These 8 crystals that contain cobalt are listed with their degree of spin polarisation near the Fermi level, maximum atomic spin moment and density of states near the Fermi level, which we calculated with LDA (VWN) in FLEUR. Before these calculations, the structures had been relaxed with LDA. Unlike the other columns, the mean atomic mass is fixed by the formula rather than calculated.

```
crystal            degree of spin polarisation (%)  max. spin moment of an atom (μB)  mean atomic mass (u)  DOS within 0.2 eV of the Fermi level (states/eV per atom)
Co3Ni3Pt2 (P-4m2)                             53.9                               1.7                 92.88                                                        1.3
CoNi2Pd3 (C2/m)                               72.1                               1.9                 82.60                                                        1.3
Mn2Co4GeSb (R-3m)                             16.4                               3.0                 67.50                                                        0.6
Mn2Co4SiSb (R-3m)                             26.8                               2.9                 61.93                                                        0.7
FeCo (CsCl type)                              63.6                               2.6                 57.39                                                        0.9
Fe3Co (Cmmm)                                   5.0                               2.2                 56.62                                                        1.2
Mn2CoAuO4 (Pmmm)                              26.2                               4.0                 53.72                                                        0.4
Co2B (I4/mcm)                                 46.9                               0.8                 42.89                                                        1.1
```

Looking at maximum atomic spin moment, the range runs from 0.8 μB for Co2B up to 4.0 μB for Mn2CoAuO4. Crystals with a larger maximum atomic spin moment tend to have a lower density of states near the Fermi level, though not in every case. CoNi2Pd3 breaks this: its maximum atomic spin moment is larger than that of Co2B, 1.9 μB against 0.8 μB, yet its density of states near the Fermi level is higher, 1.3 states/eV per atom against 1.1 states/eV per atom. The mean maximum atomic spin moment is 3.3 μB for the 3 crystals that contain manganese and 1.8 μB for all the others.